Using VASP 6.6.1 with r2SCAN, the Poisson's ratio, volume per atom and shear modulus were calculated for 6 crystals of three elements, and the results are gathered in the table.

| crystal | Poisson's ratio | volume per atom (Å³) | shear modulus (GPa) |
|---|---|---|---|
| Cd4TeSe3 (Pmm2) | 0.360 | 30.4 | 14.98 |
| In3SbP2 (P3m1) | 0.284 | 28.7 | 28.43 |
| LaPt2Sn (P4/mmm) | 0.409 | 21.5 | 21.74 |
| YAgGe (P-62m) | 0.242 | 20.6 | 56.82 |
| Al2PN (P3m1) | 0.265 | 14.9 | 68.37 |
| SiSn2N4 (spinel) | 0.218 | 11.4 | 159.31 |

Looking down the table, the crystals with a higher shear modulus mostly show a smaller volume per atom. Not every crystal follows this pattern. Compare In3SbP2 and LaPt2Sn, whose shear modulus values are 28.43 GPa and 21.74 GPa, respectively. Although the shear modulus of In3SbP2 is higher, its volume per atom (28.7 Å³) is larger than that of LaPt2Sn (21.5 Å³). The largest volume per atom in the table belongs to Cd4TeSe3 (30.4 Å³), and the smallest to SiSn2N4 (11.4 Å³).